Results for crystals of space group P4/mmm that contain rhodium: density and lattice parameter a

The following table gives 6 crystals of space group P4/mmm that contain rhodium together with their density and lattice parameter a, as obtained from PBE calculations run in the unnamed plane-wave code. Unlike the other columns, the mean atomic mass needs no calculation of this kind, since it is fixed by the formula.

| crystal | density (g/cm³) | a (Å) | mean atomic mass (u) |
|---|---|---|---|
| TiAlRh2 | 8.145 | 4.3292 | 70 |
| Al2Rh | 5.107 | 4.2659 | 52 |
| Al2CoRh | 7.108 | 2.9410 | 54 |
| PtRh | 16.684 | 2.7620 | 149 |
| Fe5Pd3Rh2 | 9.770 | 2.7190 | 80 |
| Co2Pt3Rh | 15.973 | 2.7140 | 134 |

Crystals with a larger lattice parameter a tend to have a lower mean atomic mass, although the trend is not strict. TiAlRh2 and Al2Rh are an example that does not fit. Although the lattice parameter a of TiAlRh2 is larger (4.3292 Å, versus 4.2659 Å for Al2Rh), its mean atomic mass is higher (70 u, versus 52 u). The 3 crystals that contain aluminium have a mean lattice parameter a of 3.8454 Å, while the rest average 2.7317 Å. Volumes calculated with PBE tend to be slightly larger than measured ones. As a result, the densities come out slightly too low.